## Calculated values of band gap, electron affinity and ionisation energy, single layers

The table lists the band gap, electron affinity and ionisation energy of 17 single layers, calculated with PBE0@PBE in GPAW. The calculations use geometries relaxed earlier with PBEsol.

| crystal | band gap (eV) | electron affinity (eV) | ionisation energy (eV) |
|---|---|---|---|
| HfSe2 | 1.9 | 4.3 | 6.2 |
| AlBAs2 | 2.9 | 2.9 | 5.8 |
| AlBP2 | 3.0 | 3.0 | 6.0 |
| PbSe | 2.4 | 2.6 | 5.0 |
| SrIF | 6.5 | 1.3 | 7.8 |
| GeBi2Te4 | 1.9 | 3.7 | 5.6 |
| CdBr2 | 5.3 | 3.1 | 8.4 |
| AlN | 4.8 | 1.8 | 6.6 |
| TaNbSe2S2I4 | 2.9 | 2.9 | 5.8 |
| InCl3 | 6.2 | 3.4 | 9.6 |
| MgCl2 | 8.2 | 1.4 | 9.6 |
| SiP | 3.2 | 3.3 | 6.4 |
| MoS2 | 3.0 | 3.5 | 6.4 |
| NaAlI4 | 3.4 | 3.5 | 6.9 |
| CdS | 2.3 | 3.8 | 6.1 |
| SiGeP2 | 3.1 | 3.4 | 6.5 |
| BaSrI2F2 | 6.3 | 1.6 | 7.8 |

Averaged over the 3 crystals that contain selenium, the ionisation energy is 5.7 eV. For the rest of the table the mean is 7.1 eV. Crystals with a larger band gap tend to have a higher ionisation energy as well, though not without exception. AlBAs2 is an exception to this: its band gap is larger than that of HfSe2 (2.9 eV against 1.9 eV), yet its ionisation energy is lower (5.8 eV against 6.2 eV).